Calculated volume per atom, density and minimum direct gap for 17 crystals of two elements are given in the table. The calculations used MS2 as implemented in VASP. Note that the mean atomic mass column comes from the chemical formula, not from the calculations.

| crystal | structure | volume per atom (Å³) | density (g/cm³) | mean atomic mass (u) | minimum direct gap (eV) |
|---|---|---|---|---|---|
| RbBr | rock salt | 41.8 | 3.3 | 83 | 4.94 |
| Y2O3 | P-3m1 | 13.5 | 5.6 | 45 | 4.80 |
| CaO | rock salt | 14.0 | 3.3 | 28 | 4.42 |
| ZrO2 | fluorite | 11.0 | 6.2 | 41 | 4.06 |
| YbTe | rock salt | 30.6 | 8.1 | 150 | 2.50 |
| SiGe | zinc blende | 21.4 | 3.9 | 50 | 2.49 |
| KO | P4_2/mnm | 20.9 | 2.2 | 28 | 2.48 |
| Li3As | P6_3/mmc | 15.6 | 2.5 | 24 | 2.38 |
| GaN | NiAs type | 9.6 | 7.3 | 42 | 1.80 |
| CdS | wurtzite | 25.4 | 4.7 | 72 | 1.52 |
| Mg2Ge | antifluorite | 21.5 | 3.1 | 40 | 1.47 |
| SiGe | P3m1 | 21.4 | 3.9 | 50 | 1.20 |
| CdTe | wurtzite | 34.6 | 5.8 | 120 | 1.05 |
| Li3Bi | P6_3/mmc | 20.4 | 4.7 | 57 | 1.03 |
| CrSi2 | P6_222 | 11.6 | 5.2 | 36 | 0.97 |
| Na2O | Pn-3m | 20.7 | 1.7 | 21 | 0.74 |
| WO3 | P4/nmm | 14.0 | 6.9 | 58 | 0.70 |

The largest minimum direct gap in the table belongs to RbBr (4.94 eV), and the smallest to WO3 (0.70 eV). In this set of crystals, the mean atomic mass and the minimum direct gap do not appear to be related in any clear way.